Lattice parameter a and Young's modulus in a set of crystals with the zinc-blende structure

For 6 crystals with the zinc-blende structure, the lattice parameter a and Young's modulus were calculated with SCAN using VASP 6.6.1. The results are collected in the following table.

| crystal | a (Å) | Young's modulus (GPa) |
|---|---|---|
| GaAs | 5.6660 | 96.95 |
| InAs | 6.0890 | 68.08 |
| HgSe | 6.1528 | 37.56 |
| AlAs | 5.6718 | 114.54 |
| SiGe | 5.5467 | 152.07 |
| GaSb | 6.1303 | 53.04 |

Among the entries, HgSe has the largest lattice parameter a, at 6.1528 Å, and SiGe has the smallest lattice parameter a, at 5.5467 Å. As a rule, though not without exceptions, a higher Young's modulus is accompanied by a smaller lattice parameter a.

The trend does not hold for all pairs. The Young's modulus of AlAs is higher than that of GaAs (114.54 GPa against 96.95 GPa), but its lattice parameter a is larger (5.6718 Å against 5.6660 Å). The series AlAs 5.6718 Å, GaAs 5.6660 Å, InAs 6.0890 Å replaces one element by successive members further down the same group. The lattice parameter a neither rises nor falls consistently over these steps.